## Crystals of four elements: volume per atom, formation energy and bulk modulus

PET-OMAD-S calculations in UPET 0.3.1 gave the volume per atom, formation energy and bulk modulus listed here for 10 crystals of four elements.

| crystal | structure | volume per atom (Å³) | formation energy (eV/atom) | bulk modulus (GPa) |
|---|---|---|---|---|
| MgCdSeS | I2_12_12_1 | 25.28 | -0.95 | 52.9 |
| Na4TlBrCl4 | R-3m | 24.63 | -1.62 | 22.7 |
| Zn5TeSeS3 | C222_1 | 21.43 | -0.68 | 66.7 |
| Si2Ge3Sn2C | R3m | 21.34 | 0.26 | 73.8 |
| Si8Ge6SnC | Cm | 20.22 | 0.16 | 81.8 |
| Al3In3P2N4 | P3m1 | 16.04 | -0.36 | 115.3 |
| PdPtSiGe | Cm | 15.34 | -0.60 | 159.9 |
| TiTa2NbSi8 | C222 | 14.23 | -0.63 | 163.0 |
| TiAlWC | P-6m2 | 13.17 | -0.49 | 169.2 |
| HfTi3WC5 | R3m | 10.39 | -0.76 | 258.1 |

Crystals with a higher bulk modulus mostly have a smaller volume per atom. MgCdSeS and Na4TlBrCl4 are an exception. With 52.9 GPa against 22.7 GPa, MgCdSeS has the higher bulk modulus, yet its volume per atom of 25.28 Å³ is larger than the 24.63 Å³ of Na4TlBrCl4. The bulk modulus averages 196.8 GPa among the 3 crystals that contain titanium and 81.9 GPa among the rest.